# The interlayer binding energy and band gap of sheets that contain indium

Below are calculated values for 10 sheets that contain indium. The table gives the interlayer binding energy and band gap, computed with PBE+D3(BJ) in GPAW.

```
crystal	form	binding energy of the two layers (J/m²)	band gap (eV)
In2TeSe	parallel, Se over a hollow	0.3023	0.8
GaInTeSe	turned 180°, Se over a hollow	0.3087	1.0
InPN2	turned 180°, N over a hollow	0.3590	0.0
InSbTe3	parallel, Te over Sb	0.4179	0.0
ZnIn2S4	parallel, S over a deeper S	0.5233	0.0
In2SeS	parallel, S over a hollow	0.2929	1.2
AlInO3	turned 180°, O over Al	0.4094	0.0
YInCl2	parallel, Cl over Cl	0.1907	0.0
GaInTe2	turned 180°, Te over Te	0.1832	1.1
InAuSe2	turned 180°, Au over In	0.3784	0.0
```

ZnIn2S4 has the highest interlayer binding energy in the table, 0.5233 J/m². GaInTe2 has the lowest, 0.1832 J/m². As a tendency, the band gap is smaller in crystals whose interlayer binding energy is higher. GaInTeSe and YInCl2 go against this. GaInTeSe has a higher interlayer binding energy (0.3087 J/m² against 0.1907 J/m²), yet its band gap is larger (1.0 eV against 0.0 eV).